For 17 crystals that contain gallium I ran HSE06 calculations in the unnamed plane-wave code to get the volume per atom, longitudinal speed of sound and band gap. The values are in the table.

| crystal | volume per atom (Å³) | longitudinal speed of sound (km/s) | band gap (eV) |
|---|---|---|---|
| GaB2SbAs2 (P3m1) | 18.02 | 6.0 | 1.0 |
| TaNbGa2O8 (P2) | 10.57 | 6.9 | 4.9 |
| GaN (rock salt) | 9.32 | 7.9 | 1.9 |
| Al4GaN5 (R-3m) | 8.42 | 10.8 | 4.8 |
| CaMgGaAgSe4 (I-4) | 27.88 | 3.8 | 2.4 |
| ZnGa2SiAs4 (I-42m) | 22.30 | 5.3 | 1.6 |
| Ga4Cu2P2Se3S (C2) | 21.00 | 5.1 | 1.3 |
| Y3GaO (Pm-3m) | 20.56 | 5.3 | 0.0 |
| Al2GaSbAs2 (P3m1) | 24.99 | 5.2 | 0.7 |
| Ga2CuPSe2 (I-4m2) | 21.55 | 4.9 | 1.3 |
| Al4GaIr5 (P4/mmm) | 13.40 | 5.5 | 0.0 |
| ZnGa2CdCu2S6 (P1) | 20.15 | 5.1 | 1.6 |
| HfZn3AlGa2 (C2/m) | 18.22 | 4.7 | 0.0 |
| GdGa3O6 (R3) | 10.72 | 6.3 | 4.5 |
| Al4GaCo5 (P4/mmm) | 11.16 | 7.5 | 0.0 |
| GaIn4N5 (R-3m) | 11.85 | 6.3 | 1.3 |
| GaNi5P (P4/mmm) | 11.23 | 6.4 | 0.0 |

On the whole the longitudinal speed of sound falls as the volume per atom rises, with some exceptions. Compare ZnGa2SiAs4 and HfZn3AlGa2. The volume per atom of ZnGa2SiAs4 is larger (22.30 Å³ against 18.22 Å³), and still its longitudinal speed of sound is higher (5.3 km/s against 4.7 km/s).